The following table covers 10 point defects in crystals that contain copper. The change in volume per atom and distance to the site's neighbours given there were calculated in VASP with PBE.

| crystal | crystal structure | defect | change in volume (%) | mean distance to neighbours (Å) |
|---|---|---|---|---|
| CuAg11Sn4 | Pmm2 | 25% Ge | -2.0 | 2.957 |
| AlCu | P4/mmm | Ag-doped, cell of 32 atoms | -0.3 | 2.758 |
| Ti2Al3Cu | Cm | 5.56% Zn | -0.2 | 2.792 |
| AlCuAsI | I2_12_12_1 | 12.5% S | 0.2 | 2.377 |
| CuBiSeO | P4/nmm | As-doped, cell of 32 atoms | 0.4 | 2.460 |
| LiCuPO4 | P-1 | N-doped, cell of 28 atoms | 0.5 | 1.669 |
| GaCuO2 | P6_3/mmc | 12.5% Zn | 0.7 | 2.096 |
| ScGaCu2O4 | P-3m1 | Hg-doped, cell of 32 atoms | 2.4 | 2.313 |
| Cu | fcc | 12.5% Ag | 6.6 | 2.625 |
| CuO | P4_2/mmc | 25% Ag | 8.2 | 2.212 |

The change in volume per atom is largest for CuO with 25% Ag and smallest for CuAg11Sn4 with 25% Ge, at 8.2 % and -2.0 %. Crystals with a larger change in volume per atom tend, on the whole, to have a smaller distance to the site's neighbours. For Cu with 12.5% Ag and N-doped LiCuPO4 the tendency is reversed. The change in volume per atom is 6.6 % for Cu with 12.5% Ag and 0.5 % for N-doped LiCuPO4, while the distance to the site's neighbours is 2.625 Å and 1.669 Å, so that the distance to the site's neighbours of Cu with 12.5% Ag is larger despite its larger change in volume per atom.